# Densities of states near the Fermi level for a set of crystals of two elements

For 11 crystals of two elements, the densities of states near the Fermi level given here were calculated with PBE+D4, using CP2K 2026.2. Relaxation of the crystal structures had been carried out beforehand with PBEsol. No calculation enters the mean atomic mass, which is determined by the formula of each crystal.

| crystal | structure | DOS within 0.2 eV of the Fermi level (states/eV per atom) | mean atomic mass (u) |
|---|---|---|---|
| InAu4 | P-6m2 | 0.28 | 180.5 |
| InAg4 | P-6m2 | 0.24 | 109.3 |
| LaCu2 | P6/mmm | 0.58 | 88.7 |
| LaSi | Pnma | 0.83 | 83.5 |
| Na2Au | I4/mcm | 0.30 | 81.0 |
| InCu4 | P-6m2 | 0.28 | 73.8 |
| Li3Ag2 | P4/mmm | 0.32 | 47.3 |
| Al2Cu | antifluorite | 0.28 | 39.2 |
| Al2Cu | I4/mcm | 0.33 | 39.2 |
| CaSi2 | CdI2 type | 0.19 | 32.1 |
| CaN2 | I4/mmm | 0.44 | 22.7 |

The highest density of states near the Fermi level in the table belongs to LaSi (0.83 states/eV per atom), the lowest to CaSi2 (0.19 states/eV per atom). The values of the density of states near the Fermi level and of the mean atomic mass appear largely unrelated in the present selection. Going down the group in the series InCu4 0.28 states/eV per atom, InAg4 0.24 states/eV per atom, InAu4 0.28 states/eV per atom, the density of states near the Fermi level neither rises nor falls consistently.